For 7 crystals of three elements, the mean nearest-neighbour distance, density of states near the Fermi level and formation energy were computed with r2SCAN+D3(BJ)-ATM+SOC using the unnamed plane-wave code, and the results are collected in the following table.

| crystal | mean nearest-neighbour distance (Å) | DOS within 0.2 eV of the Fermi level (states/eV per atom) | formation energy (eV/atom) |
|---|---|---|---|
| LiYGe (P6_3mc) | 2.70 | 0.14 | -0.84 |
| Nb4CN2 (I-4m2) | 2.17 | 0.45 | -0.99 |
| YCdGe (P6_3/mmc) | 2.81 | 0.45 | -0.54 |
| YMgGe (P6_3/mmc) | 2.83 | 0.45 | -0.62 |
| Hf4CN2 (I-4m2) | 2.23 | 0.52 | -1.44 |
| Zr4CN2 (I-4m2) | 2.26 | 0.60 | -1.46 |
| Ti4CN2 (I-4m2) | 2.07 | 0.65 | -1.51 |

- A broad positive relation between mean nearest-neighbour distance and formation energy is observed: a larger mean nearest-neighbour distance mostly goes with a higher formation energy.
- Compare Zr4CN2 and Nb4CN2: the mean nearest-neighbour distance is larger for Zr4CN2 (2.26 Å against 2.17 Å), whereas the formation energy of Zr4CN2 is lower (-1.46 eV/atom against -0.99 eV/atom). This does not follow the tendency.
- For the subset of 3 crystals that contain germanium, the average formation energy amounts to -0.67 eV/atom, whereas the other crystals average -1.35 eV/atom.
- Descending the group for the exchanged element (Ti4CN2 -1.51 eV/atom, Zr4CN2 -1.46 eV/atom, Hf4CN2 -1.44 eV/atom), each step raises the formation energy.
- The lowest formation energy was calculated for Ti4CN2, -1.51 eV/atom, whereas YCdGe reaches the highest formation energy in the set, -0.54 eV/atom.